### Crystals that contain yttrium, calculated density, band gap, mean nearest-neighbour distance and formation energy

The density, band gap, mean nearest-neighbour distance and formation energy below were calculated for 12 crystals that contain yttrium with LDA, using SIESTA 5.4.2.

```
crystal    structure  density (g/cm³)  band gap (eV)  mean nearest-neighbour distance (Å)  formation energy (eV/atom)
YScO3            R-3             4.83           4.37                                 2.08                     -4.0134
NaYO2       P6_3/mmc             3.66           1.98                                 2.14                     -2.9980
YAuO2       P6_3/mmc             8.36           2.64                                 2.07                     -2.5242
YSc4N5          Immm             4.87           0.00                                 2.22                     -2.4928
YSc2InN4      P4/mmm             5.96           0.38                                 2.26                     -1.8393
YScGaN3         P3m1             5.98           0.66                                 2.22                     -1.7224
Y3Al2InN6       P3m1             4.90           1.42                                 2.06                     -1.4818
Y2Pt2SiTe        R3m             9.19           0.00                                 2.68                     -1.1175
YNbSe4         P-6m2             5.87           0.00                                 2.71                     -0.9700
YIn3N4          Cmmm             7.91           0.00                                 2.31                     -0.7335
Y3TlC          Pm-3m             7.15           0.00                                 2.61                     -0.5939
LiYCu4         F-43m             6.96           0.00                                 2.58                     -0.1787
```

The formation energy is mostly lower where the band gap is larger. Against this tendency, the band gap of Y3Al2InN6 exceeds that of YSc4N5 (1.42 eV against 0.00 eV), while its formation energy is higher: -1.4818 eV/atom against -2.4928 eV/atom.